### Computed values of maximum atomic spin moments for crystals that contain chromium

For 13 crystals that contain chromium, the maximum atomic spin moments were obtained from r2SCAN+rVV10 calculations carried out with VASP 6.6.1, and the results are collected in the following table. The atomic positions and cell shapes had been optimized beforehand with rev-vdW-DF2. The mean atomic mass given in the table is derived from the composition rather than from the calculations.

```
crystal,structure,mean atomic mass (u),max. spin moment of an atom (μB)
CrClO,Pmmn,34.48,2.91
CrPCl,P3m1,39.47,2.71
CrBrO,Pmmn,49.30,2.93
CrAsCl,P3m1,54.12,3.46
CrFeBr3Cl3,R3,56.74,3.92
CrRuBr3Cl3,R3,62.39,2.96
CrBr3,R-3,72.93,3.04
CrInBr3,P2_1/c,81.31,3.79
Cr2TeI2O,Pmm2,83.57,3.56
CrSiTe3,R-3,92.58,3.30
CrPtSe4,P-3m1,93.83,3.00
CrPb2N2,I4/mmm,98.88,2.58
TaCrTe4,Pmn2_1,123.89,3.11
```

The maximum atomic spin moment ranges from 2.58 μB for CrPb2N2 to 3.92 μB for CrFeBr3Cl3. In these data the mean atomic mass shows no consistent dependence on the maximum atomic spin moment.